## Formation energy, density and mean nearest-neighbour distance across crystals of space group I4/mmm, computed values

This report covers 17 crystals of space group I4/mmm. Their formation energy, density and mean nearest-neighbour distance were obtained from PBEsol calculations carried out with GPAW.

```
crystal      formation energy (eV/atom)  density (g/cm³)  mean nearest-neighbour distance (Å)
TaGe2                            -0.287           11.354                                2.752
Ti2N2O                           -2.005            3.316                                1.882
YSc2InP4                         -1.089            4.346                                2.699
Mg2ZnO3                          -2.304            4.721                                2.107
KGa2In2                          -0.160            5.479                                2.846
K2MgH2F2                         -1.698            2.192                                2.214
ZrFe2Sn2                          0.006            8.070                                2.658
Nb2S5                            -0.511            2.445                                2.312
SrLi2Ta2Te7                      -0.418            6.908                                2.813
Sn2Pb2Se3S                       -0.483            7.168                                2.958
NaGa4                            -0.143            5.050                                2.687
Ti3VC4                           -0.800            5.235                                2.119
Au2Pd                            -0.051           16.803                                2.784
HfGa2Co2                         -0.271           10.057                                2.425
Sn2Pb2SeS3                       -0.494            6.777                                2.912
YAl8Fe4                          -0.448            4.725                                2.566
LaNi2Ge2                         -0.731            7.882                                2.534
```

Crystals with a higher formation energy tend to have a higher density as well, though this is not a strict rule. An example that breaks the trend is NaGa4, which has a higher formation energy than LaNi2Ge2 (-0.143 eV/atom and -0.731 eV/atom) but a density that is lower (5.050 g/cm³ and 7.882 g/cm³). Among these crystals, K2MgH2F2 has the lowest density, 2.192 g/cm³, while Au2Pd has the highest density, 16.803 g/cm³. These results do not establish that all of the crystals can be made. Some of them have so far existed only on paper.